The following table gives calculated values of volume per atom, density and density of states near the Fermi level for 19 crystals that contain silicon. The calculations were carried out in VASP at the AM05 level. The mean atomic mass in the table is not a result of the calculations but follows directly from the chemical formula.

<table>
<tr><th>crystal</th><th>structure</th><th>mean atomic mass (u)</th><th>volume per atom (Å³)</th><th>density (g/cm³)</th><th>DOS within 0.2 eV of the Fermi level (states/eV per atom)</th></tr>
<tr><td>Si2Ge3C</td><td>P3m1</td><td>47.68</td><td>18.395</td><td>4.30</td><td>0.088</td></tr>
<tr><td>NbSiC2</td><td>P6_3mc</td><td>36.25</td><td>12.133</td><td>4.96</td><td>0.409</td></tr>
<tr><td>TiNiSi2</td><td>Pmn2_1</td><td>40.68</td><td>12.615</td><td>5.36</td><td>0.348</td></tr>
<tr><td>TiTaVSi6</td><td>P2</td><td>49.81</td><td>13.460</td><td>6.14</td><td>0.290</td></tr>
<tr><td>Ti3Co3Si2Ge</td><td>P-62m</td><td>49.91</td><td>12.806</td><td>6.47</td><td>0.749</td></tr>
<tr><td>Ti3Co3Si2Ge</td><td>P-6</td><td>49.91</td><td>12.759</td><td>6.50</td><td>0.783</td></tr>
<tr><td>NiSi</td><td>P2_13</td><td>43.39</td><td>11.085</td><td>6.50</td><td>0.325</td></tr>
<tr><td>NbMoSiC</td><td>P3m1</td><td>57.24</td><td>12.933</td><td>7.35</td><td>0.685</td></tr>
<tr><td>HfTiWSi6</td><td>P2</td><td>64.30</td><td>14.112</td><td>7.57</td><td>0.253</td></tr>
<tr><td>PdSi</td><td>P2_13</td><td>67.25</td><td>13.886</td><td>8.04</td><td>0.316</td></tr>
<tr><td>LiPd2Si</td><td>Heusler</td><td>61.97</td><td>12.646</td><td>8.14</td><td>0.417</td></tr>
<tr><td>HfSi2</td><td>Fddd</td><td>78.22</td><td>15.625</td><td>8.31</td><td>0.297</td></tr>
<tr><td>SiPb</td><td>I-4m2</td><td>117.64</td><td>23.463</td><td>8.33</td><td>0.467</td></tr>
<tr><td>Pd2SiGe</td><td>P4/mmm</td><td>78.39</td><td>14.593</td><td>8.92</td><td>0.429</td></tr>
<tr><td>TaNiSi2</td><td>Pmn2_1</td><td>73.95</td><td>12.949</td><td>9.48</td><td>0.506</td></tr>
<tr><td>PtSi</td><td>zinc blende</td><td>111.58</td><td>19.358</td><td>9.57</td><td>0.403</td></tr>
<tr><td>NiPtSi2</td><td>Pmn2_1</td><td>77.49</td><td>13.337</td><td>9.65</td><td>0.270</td></tr>
<tr><td>TaMoSi</td><td>P-62m</td><td>101.66</td><td>14.980</td><td>11.27</td><td>0.352</td></tr>
<tr><td>Ta2SiGe</td><td>Immm</td><td>115.65</td><td>15.845</td><td>12.12</td><td>0.454</td></tr>
</table>

A general tendency emerges from the data, in that a larger volume per atom is usually found in crystals with a higher mean atomic mass. Not all crystals follow the trend, as TaNiSi2 and Si2Ge3C show. The mean atomic mass is higher for TaNiSi2 (73.95 u versus 47.68 u), but the volume per atom of TaNiSi2, 12.949 Å³, is smaller than that of Si2Ge3C, 18.395 Å³. If only the 4 crystals that contain nickel are considered, the average volume per atom is 12.497 Å³, whereas the other crystals give an average of 15.133 Å³. The volume per atom spans a range from 11.085 Å³ for NiSi up to 23.463 Å³ for SiPb.